This section reports the effective hole mass and minimum direct gap of 14 crystals of two elements. The values were computed at the TASK level using VASP. The crystal structures had been relaxed with HSE06 before these calculations. The column of mean atomic masses is derived from the formula, not from the calculations.

```
crystal             hole mass (mₑ)  minimum direct gap (eV)  mean atomic mass (u)
HfS2 (Pca2_1)                0.412                    2.269                 80.87
Nb2O5 (C2/m)                 1.982                    3.942                 37.97
BaO2 (I4/mmm)                3.111                    3.816                 56.44
SiC (P6_3mc)                 0.594                    4.157                 20.05
MgSe (wurtzite)              0.723                    5.062                 51.64
ZnTe (P6_422)                0.257                    1.529                 96.49
CaF2 (fluorite)              2.135                   10.465                 26.02
CdP2 (Pna2_1)                0.548                    2.430                 58.12
PbTe (rock salt)             0.142                    1.728                167.40
GaAs (wurtzite)              0.184                    1.508                 72.32
CdS (zinc blende)            0.438                    2.604                 72.23
HfO2 (Pca2_1)                1.954                    6.022                 70.16
BeSe (zinc blende)           0.380                    6.359                 43.99
HfSe2 (Pca2_1)               0.314                    1.958                112.14
```

The effective hole mass ranges from 0.142 mₑ for PbTe to 3.111 mₑ for BaO2. Where the effective hole mass is larger, the mean atomic mass is mostly lower. The tendency does not hold for BaO2 and SiC: BaO2 has the larger effective hole mass, 3.111 mₑ against 0.594 mₑ, but a higher mean atomic mass, 56.44 u against 20.05 u. HfO2 and BeSe form a second exception. HfO2 has the larger effective hole mass of the two, at 1.954 mₑ against 0.380 mₑ. Its mean atomic mass, however, is higher than that of BeSe, at 70.16 u against 43.99 u. Among the 3 entries that contain oxygen, the mean effective hole mass is 2.349 mₑ. Among the other entries, it is 0.557 mₑ.